### Computed density and volume per atom of selected crystals of space group P6/mmm

Calculations were carried out with VASP 6.6.1 at the PBE level for 9 crystals of space group P6/mmm. The density and volume per atom obtained are listed below. The mean atomic mass was determined from the formula of each crystal, not from the calculations.

| crystal | mean atomic mass (u) | density (g/cm³) | volume per atom (Å³) |
|---|---|---|---|
| AlH5 | 5.3 | 1.6 | 5.42 |
| Si4N | 25.3 | 2.7 | 15.65 |
| Fe4Si | 50.3 | 5.1 | 16.33 |
| WB2 | 68.5 | 12.8 | 8.88 |
| Si2Sn3 | 82.5 | 5.7 | 24.03 |
| CuSn3 | 104.9 | 6.0 | 29.24 |
| In3Se | 105.9 | 4.4 | 39.98 |
| CdW2 | 160.0 | 15.1 | 17.58 |
| HfW | 181.2 | 13.7 | 21.96 |

The volume per atom and the mean atomic mass are found to rise together in most cases. A departure from this tendency is seen for Si2Sn3 and CdW2. Although the volume per atom of Si2Sn3 (24.03 Å³) is larger than that of CdW2 (17.58 Å³), its mean atomic mass is lower, at 82.5 u against 160.0 u. Of all entries, In3Se has the largest volume per atom and AlH5 the smallest, with 39.98 Å³ and 5.42 Å³ respectively.